Computed maximum zone-centre phonon frequency without LO shift, bulk modulus and volume per atom of selected crystals of four elements

Listed here are the maximum zone-centre phonon frequency without LO shift, bulk modulus and volume per atom of 9 crystals of four elements, as obtained from PET-OMat-S calculations run in UPET.

```
crystal     structure  max. phonon at Γ, no LO shift (cm⁻¹)  bulk modulus (GPa)  volume per atom (Å³)
Pb6Te2SeS3       P2/m                                   177               46.09                 30.34
AlGa2SbAs2      I-4m2                                   346               55.84                 25.69
CuHgTeS           R3m                                   309               50.04                 25.55
CdGeBiN          P3m1                                   581               46.56                 24.27
LaScBi2O6          R3                                   555               77.73                 15.92
IrRuWMo          Pmmm                                   192              304.37                 14.99
TiNiSiGe           Pm                                   367              126.15                 14.44
YScGa2N4           Pm                                   655              133.80                 13.95
Ta2Nb2CrN5      P-6m2                                   654              298.17                 10.58
```

The bulk modulus ranges from 46.09 GPa for Pb6Te2SeS3 to 304.37 GPa for IrRuWMo. Crystals with a larger volume per atom mostly have a lower bulk modulus. One exception is AlGa2SbAs2. Its volume per atom is larger than that of CdGeBiN (25.69 Å³ against 24.27 Å³), and still its bulk modulus, at 55.84 GPa, is higher than that of CdGeBiN, at 46.56 GPa. Likewise, IrRuWMo does not follow the tendency when set beside YScGa2N4. Although IrRuWMo has a larger volume per atom than YScGa2N4 (14.99 Å³ and 13.95 Å³), its bulk modulus is higher, at 304.37 GPa against 133.80 GPa for YScGa2N4.